The table below lists mean nearest-neighbour distance, work function and density of states near the Fermi level for 10 films with (100) faces. All values were calculated with LDA in VASP.

```
crystal,crystal structure,film,mean nearest-neighbour distance (Å),work function (eV),DOS within 0.2 eV of the Fermi level (states/eV per atom)
VO2(100),rutile,13.6 Å,1.834,6.0,0.709
Ru5Si3(100),Pbam,7.8 Å,2.393,4.7,0.862
LaNiBN(100),P4/nmm,5.6 Å,1.813,3.2,0.529
TiSi(100),Pnma,9.6 Å,2.426,3.2,0.561
TiAl3(100),I4/mmm,7.6 Å,2.675,4.5,0.744
Hf2Si(100),I4/mcm,9.7 Å,2.662,3.3,0.703
Al8Co3(100),C2/m,8.1 Å,2.390,4.1,0.435
CoRh(100),Pmmn,7.8 Å,2.422,4.9,1.814
NiRu(100),C2/m,4.2 Å,2.476,5.3,1.758
Fe2Ni3(100),C2/m,7.1 Å,2.366,4.7,1.129
```

Crystals with a larger work function mostly have a higher density of states near the Fermi level as well. It is a tendency, not a strict rule. Compare VO2(100) with Fe2Ni3(100). VO2(100) has the larger work function of the two, 6.0 eV against 4.7 eV. Its density of states near the Fermi level is still lower, 0.709 states/eV per atom against 1.129 states/eV per atom.